**Mean nearest-neighbour distance, Debye temperature and Young's modulus computed for crystals of space group Pm**

The table lists mean nearest-neighbour distance, Debye temperature and Young's modulus for 20 crystals of space group Pm, calculated with PET-OMat-S in UPET.

```
crystal       mean nearest-neighbour distance (Å)  elastic Debye temperature (K)  Young's modulus (GPa)
Cs7K5In2As6                                 3.169                            108                   11.7
Mg3ZnCdTe5                                  2.775                            181                   35.7
Cu3Ag7Pd2Sn4                                2.803                            189                   57.1
SiGe3Sn6                                    2.648                            237                   65.0
Ti2PdPtGe4                                  2.599                            266                   95.0
Ni4Pd3Si                                    2.428                            297                  112.3
Hf2GeN4                                     1.959                            301                  101.8
NiPtIr2Ge4                                  2.460                            311                  176.2
HfSn2N4                                     2.054                            315                  102.6
Al4Ga2Sb3P3                                 2.481                            332                   84.2
Ti2Al2Cu3Ag                                 2.546                            346                  109.4
NbNi2PtSi4                                  2.353                            352                  132.4
PtIrSi2                                     2.420                            360                  229.1
Al2Co5Cu3                                   2.461                            414                  160.3
Mn3Fe2Ni4Pt3                                2.546                            421                  258.1
Ti3IrSi4                                    2.491                            447                  180.1
YScAlGaN4                                   1.988                            447                  120.7
HfTi2MoSi4                                  2.503                            492                  225.8
Al3InP2N2                                   2.085                            513                  143.2
CrW3CN3                                     2.131                            527                  412.6
```

The highest Young's modulus belongs to CrW3CN3, at 412.6 GPa. The lowest Young's modulus belongs to Cs7K5In2As6, at 11.7 GPa. A higher Debye temperature tends to go with a higher Young's modulus, with some exceptions. Compared with PtIrSi2, Al3InP2N2 has the higher Debye temperature (513 K against 360 K), yet its Young's modulus of 143.2 GPa is lower than the 229.1 GPa of PtIrSi2.